For each of 7 point defects in crystals that contain zinc, maximum gap near the Fermi level and maximum atomic spin moment are given. These were obtained with HSE03, run in the unnamed code. A separate r2SCAN relaxation preceded these calculations.

\begin{tabular}{lrrrr}
\hline
crystal & crystal structure & defect & max. gap near the Fermi level (eV) & max. spin moment of an atom (μB) \\
\hline
Mg2ZnCdO4 & P4/mmm & F interstitial, cell of 33 atoms & 2.0 & 0.159 \\
CaZnC2O6 & R-3 & B-doped, cell of 40 atoms & 5.1 & 0.203 \\
Zn2SiO4 & I-42d & Zn vacancy, cell of 27 atoms & 4.0 & 0.279 \\
MgZn3Cd2O6 & Cm & Cd vacancy (site 2 of 2), cell of 35 atoms & 1.4 & 0.478 \\
Zn3CdO4 & P3m1 & Cd vacancy (site 2 of 2), cell of 47 atoms & 0.9 & 0.491 \\
ZnTe & zinc blende & Ta-doped, cell of 32 atoms & 1.4 & 1.310 \\
Zn2SiGeAs4 & I-4 & Fe-doped, cell of 32 atoms & 0.5 & 3.539 \\
\hline
\end{tabular}

The largest maximum gap near the Fermi level is found for B-doped CaZnC2O6 (5.1 eV), the smallest for Fe-doped Zn2SiGeAs4 (0.5 eV). Where the maximum atomic spin moment is larger, the maximum gap near the Fermi level is usually smaller. Compare B-doped CaZnC2O6 (maximum atomic spin moment 0.203 μB, maximum gap near the Fermi level 5.1 eV) with the F interstitial in Mg2ZnCdO4 (maximum atomic spin moment 0.159 μB, maximum gap near the Fermi level 2.0 eV). B-doped CaZnC2O6 has the larger maximum atomic spin moment, yet the larger maximum gap near the Fermi level.